## Fermi velocity, density, net spin moment per atom and lattice parameter a of crystals of the WC type

Each row of the table belongs to one of 7 crystals of the WC type and gives Fermi velocity, density, net spin moment per atom and lattice parameter a, calculated with r2SCAN in VASP 6.6.1.

| crystal | mean Fermi velocity (×10⁵ m/s) | density (g/cm³) | net moment per atom (μB) | a (Å) |
|---|---|---|---|---|
| NbCo | 3.3 | 8.74 | 0.6 | 2.80 |
| NiPt | 3.0 | 15.78 | 0.6 | 2.72 |
| CoCu | 5.4 | 9.03 | 0.9 | 2.47 |
| FeCo | 3.2 | 8.30 | 2.3 | 2.48 |
| TiN | 2.9 | 5.23 | 0.4 | 2.89 |
| TaCo | 3.3 | 13.61 | 0.7 | 2.85 |
| CoPd | 3.7 | 10.47 | 1.2 | 2.67 |

The net spin moment per atom is largest for FeCo (2.3 μB) and smallest for TiN (0.4 μB). The lattice parameter a and the net spin moment per atom tend to move in opposite directions: a crystal whose lattice parameter a is larger usually has a smaller net spin moment per atom. Compare TaCo with NiPt: TaCo has the larger lattice parameter a, 2.85 Å against 2.72 Å, and still its net spin moment per atom (0.7 μB) is larger than that of NiPt (0.6 μB). A clear contrast appears between CoCu and FeCo: nearly equal in lattice parameter a (2.47 Å, 2.48 Å), they differ in net spin moment per atom (0.9 μB, 2.3 μB).